### Calculated elastic constant C13, elastic constant C11, density and bulk modulus of crystals that contain silver

The table lists elastic constant C13, elastic constant C11, density and bulk modulus for 8 crystals that contain silver. All values were calculated with PET-MAD-S 1.6 in UPET 0.3.1.

| crystal | C13 (GPa) | C11 (GPa) | density (g/cm³) | bulk modulus (GPa) |
|---|---|---|---|---|
| Rb2AgSbI6 (P4/mmm) | 9.2 | 41 | 4.434 | 18 |
| KAgI2 (P-3m1) | 15.3 | 31 | 4.728 | 22 |
| Sr2Ag2PbAs (P-6m2) | 22.8 | 94 | 6.747 | 44 |
| Ca3Ag3As2P (P-62m) | 37.2 | 114 | 5.520 | 64 |
| NaScAg2P2 (P-62m) | 43.3 | 133 | 5.227 | 69 |
| Al3Ga3Ag2 (P-4m2) | 64.0 | 120 | 6.350 | 82 |
| Cu2AgAuSn2 (I4mm) | 76.8 | 108 | 10.121 | 85 |
| GaTlAg2O4 (P-3m1) | 84.2 | 154 | 8.248 | 122 |

Sorted by elastic constant C13, the crystals stand in exactly the same order as sorted by bulk modulus, without exception. Of all entries, GaTlAg2O4 has the highest elastic constant C13 (84.2 GPa) and Rb2AgSbI6 the lowest (9.2 GPa). It is not shown by calculations of this kind that all these crystals can be made. Some have only been described on paper.